Formation energy, longitudinal speed of sound and elastic constant C12 of crystals of space group P-6m2 from calculation

Calculations with MACE at the MACE-MPA-0 level yielded the formation energy, longitudinal speed of sound and elastic constant C12 reported below for 9 crystals of space group P-6m2.

| crystal | formation energy (eV/atom) | longitudinal speed of sound (km/s) | C12 (GPa) |
|---|---|---|---|
| CaCdAsCl | -1.142 | 4.00 | 50.1 |
| Y2Se2S | -1.715 | 4.11 | 67.1 |
| Sc2GaInS6 | -1.094 | 5.49 | 77.6 |
| In2Ni3Ag | -0.047 | 4.20 | 79.1 |
| HfTaAlC | -0.638 | 5.21 | 109.5 |
| Ni2GeP | -0.337 | 5.26 | 125.3 |
| LuGaIn2O6 | -2.251 | 5.63 | 153.5 |
| HfTiN2 | -1.726 | 6.91 | 156.6 |
| PtRu7 | 0.019 | 6.57 | 203.2 |

The elastic constant C12 ranges from 50.1 GPa for CaCdAsCl to 203.2 GPa for PtRu7. The longitudinal speed of sound and the elastic constant C12 tend to increase together, so that crystals whose longitudinal speed of sound is higher mostly show a higher elastic constant C12. For Sc2GaInS6 and HfTaAlC the tendency does not hold. With 5.49 km/s, the longitudinal speed of sound of Sc2GaInS6 is higher than the 5.21 km/s of HfTaAlC, yet its elastic constant C12, 77.6 GPa, is lower than 109.5 GPa.